Computed elastic constant C11, density and mean nearest-neighbour distance across crystals that contain copper

The table lists elastic constant C11, density and mean nearest-neighbour distance for 7 crystals that contain copper, calculated with PET-OMAD-S+D3(BJ) in UPET. The mean atomic mass is not a calculated result. It follows from the formula.

```
crystal	structure	C11 (GPa)	density (g/cm³)	mean atomic mass (u)	mean nearest-neighbour distance (Å)
Cu2O	Pn-3m	137	6.5	48	1.81
InCuTe2	I-42d	68	6.3	108	2.59
CuBr	zinc blende	67	5.7	72	2.39
Cu2Se	Pn-3m	54	5.2	69	2.20
Cu2S	Pn-3m	73	4.7	53	2.09
CuCl	zinc blende	75	4.6	49	2.26
AlCuSi2N4	I-4	330	4.4	25	1.80
```

A higher elastic constant C11 mostly comes with a lower mean atomic mass. Exceptions exist, among them InCuTe2 and Cu2Se. The elastic constant C11 of InCuTe2 is higher (68 GPa versus 54 GPa), while its mean atomic mass is higher (108 u versus 69 u). With almost equal elastic constants C11 (68 GPa and 67 GPa), InCuTe2 and CuBr still differ clearly in mean atomic mass: 108 u against 72 u. The elastic constant C11 ranges from 54 GPa for Cu2Se to 330 GPa for AlCuSi2N4. The elastic constant C11 declines through the series Cu2O 137 GPa, Cu2S 73 GPa, Cu2Se 54 GPa, one group step at a time.